Below are the surface energy and band gap of 11 films with (11-20) faces. All values come from calculations with PW91 in SIESTA.

| crystal | crystal structure | film | surface energy (J/m²) | band gap (eV) |
|---|---|---|---|---|
| IrRu(11-20) | R-3m | 4.1 Å | 3.0 | 0.00 |
| MgTe(11-20) | wurtzite | 16.0 Å | 0.3 | 2.60 |
| CuCl(11-20) | wurtzite | 7.7 Å | 0.1 | 1.65 |
| Zr2CN(11-20) | R-3m | 8.2 Å | 3.0 | 0.00 |
| CdHgTeSe(11-20) | R3m | 6.8 Å | 0.3 | 1.27 |
| MgSe(11-20) | wurtzite | 10.5 Å | 0.5 | 2.84 |
| ZnCdTe2(11-20) | R3m | 9.0 Å | 0.2 | 1.62 |
| Ti(11-20) | P6/mmm | 11.3 Å | 2.2 | 0.00 |
| Al2PN(11-20) | R3m | 6.9 Å | 0.6 | 1.37 |
| MgZnO2(11-20) | P3m1 | 8.2 Å | 1.3 | 2.17 |
| CoCu(11-20) | WC type | 4.9 Å | 2.3 | 0.00 |

On the whole, the band gap and the surface energy move in opposite directions: where the band gap is larger, the surface energy is mostly lower. Compare MgZnO2(11-20) with CdHgTeSe(11-20): the band gap is larger for MgZnO2(11-20) (2.17 eV) than for CdHgTeSe(11-20) (1.27 eV), while the surface energy of MgZnO2(11-20) (1.3 J/m²) is higher than that of CdHgTeSe(11-20) (0.3 J/m²). This is an exception to the tendency. The 3 crystals that contain tellurium have a mean surface energy of 0.3 J/m². For the others, the mean is 1.6 J/m².